The substitution energy and maximum gap near the Fermi level of 10 point defects in crystals that contain antimony follow, all computed in the unnamed plane-wave code with rVV10.

| crystal | crystal structure | defect | substitution energy (eV) | max. gap near the Fermi level (eV) |
|---|---|---|---|---|
| GeSb2Te2Se2 | – | As-doped, sheet, cell of 28 atoms | 0.5 | 0.693 |
| Al2SbP | P-4m2 | Si-doped, cell of 32 atoms | 0.9 | 0.529 |
| Bi3SbTe5Se | Cm | Hg-doped, cell of 40 atoms | 0.7 | 0.350 |
| SnSb2Te2Se2 | R3m | Al-doped, cell of 28 atoms | 0.1 | 0.314 |
| Sb2S3 | Pnma | V-doped, cell of 40 atoms | -0.6 | 0.309 |
| GeBi2Sb2Te7 | P3m1 | Sn-doped, cell of 36 atoms | -0.1 | 0.289 |
| Sb2TeSe2 | R3m | Cl-doped, cell of 35 atoms | -0.6 | 0.278 |
| SbAs3Te6 | P2_1/m | P-doped, cell of 40 atoms | 0.4 | 0.254 |
| Sb2Te3 | R-3m | Li-doped, cell of 35 atoms | -0.6 | 0.243 |
| Ge2Sb4Te7Se | Cm | Cd-doped, cell of 28 atoms | -0.2 | 0.227 |

Crystals with a higher substitution energy tend to have a larger maximum gap near the Fermi level as well. Exceptions exist, among them P-doped SbAs3Te6 and V-doped Sb2S3. The substitution energy of P-doped SbAs3Te6 is higher (0.4 eV versus -0.6 eV), while its maximum gap near the Fermi level is smaller (0.254 eV versus 0.309 eV). Cd-doped Ge2Sb4Te7Se and Cl-doped Sb2TeSe2 likewise go against the tendency. The substitution energy of Cd-doped Ge2Sb4Te7Se is higher (-0.2 eV against -0.6 eV), while its maximum gap near the Fermi level is smaller (0.227 eV against 0.278 eV for Cl-doped Sb2TeSe2). Each defect is neutral. Atoms removed or added are exchanged with the pure elements.